In the table that follows, 10 crystals of space group F-43m are listed together with their shear modulus and band gap, as calculated with PBE in CP2K.

| crystal | shear modulus (GPa) | band gap (eV) |
|---|---|---|
| MnAlCoSi | 117.95 | 0.00 |
| SiGe2Pb | 28.21 | 0.00 |
| LaYMgOs | 18.11 | 0.00 |
| TaMnAlRh | 118.22 | 0.16 |
| TaMnAlCo | 126.61 | 0.17 |
| SiPbO4 | 8.66 | 0.61 |
| Y4MgZnSe8 | 14.61 | 0.64 |
| Hf5SiN8 | 111.73 | 1.16 |
| SiGe5N8 | 169.57 | 1.83 |
| TiCO4 | 34.38 | 3.41 |

Within this set of crystals, the band gap shows no evident dependence on the shear modulus. The mean shear modulus is 120.93 GPa among the 3 crystals that contain aluminium and 55.04 GPa among the remaining ones. The shear modulus ranges from 8.66 GPa for SiPbO4 to 169.57 GPa for SiGe5N8.